For 7 single layers, the mean nearest-neighbour distance and maximum atomic spin moment were calculated with r2SCAN+D3(BJ). The calculations were performed with the unnamed plane-wave code, and the results are collected in the table.

| crystal | mean nearest-neighbour distance (Å) | max. spin moment of an atom (μB) |
|---|---|---|
| CuCl2 | 2.28 | 0.6 |
| VSnS4 | 2.43 | 1.1 |
| Nb3ReSe8 | 2.56 | 0.7 |
| ZrHfV2Se8 | 2.57 | 1.4 |
| VBiTe3 | 2.87 | 2.2 |
| LaNdSe6 | 2.89 | 3.0 |
| LaNdTe6 | 3.17 | 3.1 |

Of the crystals listed, LaNdTe6 has the largest mean nearest-neighbour distance (3.17 Å) and CuCl2 the smallest mean nearest-neighbour distance (2.28 Å). In general, a larger mean nearest-neighbour distance is accompanied by a larger maximum atomic spin moment. One deviation from the trend is found when Nb3ReSe8 is compared with VSnS4: with a larger mean nearest-neighbour distance (2.56 Å against 2.43 Å), Nb3ReSe8 nevertheless has a maximum atomic spin moment that is smaller (0.7 μB against 1.1 μB).